### Table of density and volume per atom for crystals of space group P6/mmm

The table lists the density and volume per atom of 20 crystals of space group P6/mmm, as calculated with PBE in VASP. The mean atomic mass column follows directly from the formula, not from the calculations.

| crystal | density (g/cm³) | mean atomic mass (u) | volume per atom (Å³) |
|---|---|---|---|
| TiTa2 | 12.0 | 137 | 18.85 |
| WB5 | 9.0 | 40 | 7.35 |
| InCd4O | 7.2 | 97 | 22.35 |
| Ni2Si | 7.1 | 48 | 11.27 |
| Sn2As2Te | 5.9 | 103 | 29.05 |
| Be3Pd2S | 5.8 | 45 | 13.05 |
| Tl3ICl2 | 5.7 | 135 | 39.04 |
| Ga3BSb2 | 5.7 | 77 | 22.66 |
| K2HfSe3 | 4.6 | 82 | 29.42 |
| CuO2 | 4.4 | 32 | 12.15 |
| Sc2GaN3 | 4.2 | 34 | 13.20 |
| YTi | 3.9 | 68 | 29.04 |
| Y3Mg2I2 | 3.4 | 81 | 39.56 |
| SrAl5 | 2.9 | 37 | 21.04 |
| RbBr | 2.9 | 83 | 47.36 |
| Ca4Zn3 | 2.8 | 51 | 30.41 |
| K2Ge | 2.5 | 50 | 33.67 |
| Cs2Mg | 2.4 | 97 | 67.07 |
| Li2SiS3 | 2.2 | 23 | 17.36 |
| NaB2 | 2.2 | 15 | 11.48 |

A volume per atom of 67.07 Å³ is calculated for Cs2Mg, the largest value in the table. The smallest, 7.35 Å³, belongs to WB5. Where the mean atomic mass is higher, the volume per atom is usually larger too.

TiTa2 does not follow this tendency. Compared with K2Ge, it has the higher mean atomic mass (137 u against 50 u), but the smaller volume per atom (18.85 Å³ against 33.67 Å³). In addition, InCd4O deviates from the tendency when compared with Ca4Zn3. Its mean atomic mass is higher (97 u compared with 51 u), whereas its volume per atom is smaller than that of Ca4Zn3 (22.35 Å³ compared with 30.41 Å³). The 3 crystals that contain boron have a mean volume per atom of 13.83 Å³, the others one of 27.88 Å³.